Films that contain sulfur, minimum direct gap, mean nearest-neighbour distance and ionisation energy

Table of minimum direct gap, mean nearest-neighbour distance and ionisation energy, calculated with PBEsol+D3(BJ) in SIESTA, covering 11 films that contain sulfur.

| crystal | crystal structure | film | minimum direct gap (eV) | mean nearest-neighbour distance (Å) | ionisation energy (eV) |
|---|---|---|---|---|---|
| KBiS2(11-20) | R-3m | 6.2 Å | 0.79 | 2.845 | 4.18 |
| In2S3(11-20) | R-3c | 13.1 Å | 0.42 | 2.532 | 6.10 |
| HgS(110) | zinc blende | 8.3 Å | 0.98 | 2.488 | 5.67 |
| Cd2HgS3(11-20) | P3m1 | 6.2 Å | 1.64 | 2.479 | 5.56 |
| CdS(11-20) | wurtzite | 4.1 Å | 2.61 | 2.455 | 6.11 |
| MgHgS2(11-20) | R3m | 8.1 Å | 1.90 | 2.435 | 6.16 |
| CdZnS2(11-20) | P3m1 | 3.9 Å | 2.96 | 2.323 | 6.41 |
| Zn3SeS2(010) | Imm2 | 11.6 Å | 2.22 | 2.314 | 5.86 |
| Zn3Cd2S5(11-20) | R3m | 3.9 Å | 2.88 | 2.309 | 6.29 |
| La3Ga3S2O7(100) | – | 8 Å, S at the surface | 1.56 | 2.090 | 6.35 |
| CaSO4(110) | F-43m | 6.0 Å | 5.40 | 1.620 | 7.47 |

CaSO4(110) has the highest ionisation energy, at 7.47 eV. KBiS2(11-20) has the lowest, at 4.18 eV. Where the ionisation energy is higher, the mean nearest-neighbour distance tends to be smaller. Compare In2S3(11-20) with Cd2HgS3(11-20): In2S3(11-20) has the higher ionisation energy (6.10 eV against 5.56 eV) but the larger mean nearest-neighbour distance (2.532 Å against 2.479 Å).